# Tabulated lattice parameter a and Poisson's ratio for crystals with the rock-salt structure

For 9 crystals with the rock-salt structure, the lattice parameter a and Poisson's ratio were computed with MACE using MACE-MPA-0. The values are collected in the table below.

| crystal | a (Å) | Poisson's ratio |
|---|---|---|
| LaP | 6.057 | 0.220 |
| AlTe | 5.878 | 0.228 |
| LaBi | 6.675 | 0.235 |
| BaTe | 7.083 | 0.245 |
| GdS | 5.620 | 0.254 |
| GeS | 5.456 | 0.303 |
| CeO | 4.985 | 0.332 |
| TiGe | 5.139 | 0.342 |
| HgS | 5.593 | 0.366 |

The Poisson's ratio ranges from 0.220 for LaP to 0.366 for HgS. Crystals with a higher Poisson's ratio tend to have a smaller lattice parameter a. The tendency is not without exceptions. Thus BaTe has a higher Poisson's ratio than LaP (0.245 against 0.220), yet its lattice parameter a is larger: 7.083 Å compared with 6.057 Å.